Formation energy and mean nearest-neighbour distance across crystals that contain palladium

Below are calculated values of the formation energy and mean nearest-neighbour distance for 12 crystals that contain palladium. The method throughout was PBE, run in VASP. The mean atomic mass given in the table is simply taken from the formula of each crystal.

| crystal | structure | mean atomic mass (u) | formation energy (eV/atom) | mean nearest-neighbour distance (Å) |
|---|---|---|---|---|
| Co4PdSi10 | I4/mmm | 41.53 | −0.428 | 2.321 |
| Co2PdRuSi8 | R3m | 45.84 | −0.355 | 2.344 |
| NiPdSi2 | P2_1 | 55.32 | −0.340 | 2.425 |
| Ti3PdSi4 | Pc | 45.30 | −0.572 | 2.454 |
| Nb4Pd3P8 | P-4m2 | 62.58 | −0.526 | 2.513 |
| Ni9PdPt2 | Cmmm | 85.40 | −0.040 | 2.576 |
| Pd3BiSbSe2 | C2/m | 115.42 | −0.370 | 2.577 |
| Zr4PdPt3Si4 | Pm | 97.41 | −1.135 | 2.588 |
| Mn3NiPdPt | Pmm2 | 87.50 | −0.180 | 2.640 |
| MnPd4 | I4/mmm | 96.12 | −0.116 | 2.717 |
| ScPdIr | Imma | 114.53 | −0.650 | 2.761 |
| Al2Cd3Pd3 | Pmm2 | 88.81 | −0.315 | 2.788 |

The highest formation energy in the table belongs to Ni9PdPt2 (−0.040 eV/atom), and the lowest to Zr4PdPt3Si4 (−1.135 eV/atom). Sorting by mean nearest-neighbour distance does not bring the formation energy into any recognisable order here.

Of the crystals listed, 3 contain nickel. Their mean formation energy is −0.187 eV/atom, whilst the others come to −0.496 eV/atom. Although the mean nearest-neighbour distance of Pd3BiSbSe2 (2.577 Å) is close to that of Zr4PdPt3Si4 (2.588 Å), the formation energy is quite different, −0.370 eV/atom for Pd3BiSbSe2 and −1.135 eV/atom for Zr4PdPt3Si4. Calculations of this kind do not show whether all of these crystals can be made, and some exist only on paper.